## The degree of spin polarisation near the Fermi level, maximum atomic spin moment and Fermi velocity of crystals of space group R-3m

For 6 crystals of space group R-3m, we calculated the degree of spin polarisation near the Fermi level, maximum atomic spin moment and Fermi velocity with PW91 in SIESTA 5.4.2, and the results are listed in the table. The crystal structures were relaxed beforehand with a different method, PBEsol. The mean atomic mass in the table is not a calculated result. It follows directly from the chemical formula.

\begin{tabular}{lrrrr}
\hline
crystal & degree of spin polarisation (\%) & mean atomic mass (u) & max. spin moment of an atom (μB) & mean Fermi velocity (×10⁵ m/s) \\
\hline
NiPt & 66.73 & 127 & 0.77 & 3.375 \\
NiPd & 78.86 & 83 & 0.82 & 2.948 \\
TaCrC2 & 28.19 & 64 & 1.94 & 4.331 \\
FeNi & 59.30 & 57 & 2.54 & 3.724 \\
CoRh & 23.71 & 81 & 1.77 & 3.645 \\
FeNi3 & 70.41 & 58 & 2.56 & 2.831 \\
\hline
\end{tabular}

A higher mean atomic mass usually goes with a smaller maximum atomic spin moment in this table. This is a tendency, and it has exceptions. The tendency does not hold everywhere. Take FeNi3 and FeNi: FeNi3 has the higher mean atomic mass, 58 u against 57 u, but its maximum atomic spin moment of 2.56 μB is larger than the 2.54 μB of FeNi. Of all the crystals listed, FeNi3 has the largest maximum atomic spin moment (2.56 μB) and NiPt the smallest (0.77 μB).